Ionisation energy, band gap, electron affinity and surface energy of films that contain chlorine

The ionisation energy, band gap, electron affinity and surface energy shown for these 8 films that contain chlorine come from PBE calculations run in Quantum ESPRESSO.

| crystal | crystal structure | film | ionisation energy (eV) | band gap (eV) | electron affinity (eV) | surface energy (J/m²) |
|---|---|---|---|---|---|---|
| TiBrCl(100) | P4/nmm | 6.9 Å | 4.1 | 0.62 | 3.5 | 0.18 |
| CuCl(110) | zinc blende | 9.6 Å | 5.2 | 1.09 | 4.1 | -0.02 |
| Cd2AsCl(11-20) | P3m1 | 4.5 Å | 5.5 | 1.75 | 3.7 | 0.08 |
| K3BrCl2(11-20) | P-6m2 | 8.9 Å | 5.9 | 4.18 | 1.7 | 0.21 |
| K4NaCl5(11-20) | R-3m | 4.4 Å | 6.1 | 4.53 | 1.6 | 0.21 |
| Li4AgCl5(100) | I4/mmm | 3.7 Å | 6.4 | 3.31 | 3.1 | 0.18 |
| Ca2ClF3(11-20) | R3m | 5.9 Å | 6.6 | 4.99 | 1.6 | 0.50 |
| CsKSnCl6(110) | F-43m | 14.9 Å | 7.2 | 2.58 | 4.7 | 0.06 |

Of the crystals listed, CsKSnCl6(110) has the highest ionisation energy, at 7.2 eV, and TiBrCl(100) the lowest, at 4.1 eV. A larger band gap mostly goes with a higher ionisation energy. K4NaCl5(11-20) runs against this: its band gap is larger than that of CsKSnCl6(110) (4.53 eV against 2.58 eV), yet its ionisation energy is lower (6.1 eV against 7.2 eV). Averaged over the 3 crystals that contain potassium, the ionisation energy is 6.4 eV, against 5.6 eV for the rest.